Calculated values: density, volume per atom and band gap of crystals of space group P3_221

This table covers 6 crystals of space group P3_221. Their density, volume per atom and band gap were obtained from calculations with LDA in Quantum ESPRESSO. The mean atomic mass is not a calculated result but follows directly from the chemical formula. As is usual for LDA, the volumes come out slightly too small and the densities correspondingly slightly too large.

| crystal | density (g/cm³) | volume per atom (Å³) | band gap (eV) | mean atomic mass (u) |
|---|---|---|---|---|
| SiO2 | 2.74 | 12.120 | 5.949 | 20.0 |
| GeO2 | 4.48 | 12.926 | 3.460 | 34.9 |
| HfO2 | 4.97 | 23.437 | 4.402 | 70.2 |
| SnO2 | 5.66 | 14.730 | 1.486 | 50.2 |
| Se | 5.72 | 22.912 | 0.206 | 79.0 |
| Te | 6.82 | 31.071 | 0.000 | 127.6 |

A larger volume per atom tends to go with a higher mean atomic mass, although not in every case. One departure from the trend concerns HfO2 and Se. The volume per atom is 23.437 Å³ for HfO2 and 22.912 Å³ for Se, while the mean atomic mass is 70.2 u and 79.0 u respectively, so the mean atomic mass of HfO2 is lower. The volume per atom increases steadily down the group in the series SiO2 12.120 Å³, GeO2 12.926 Å³, SnO2 14.730 Å³.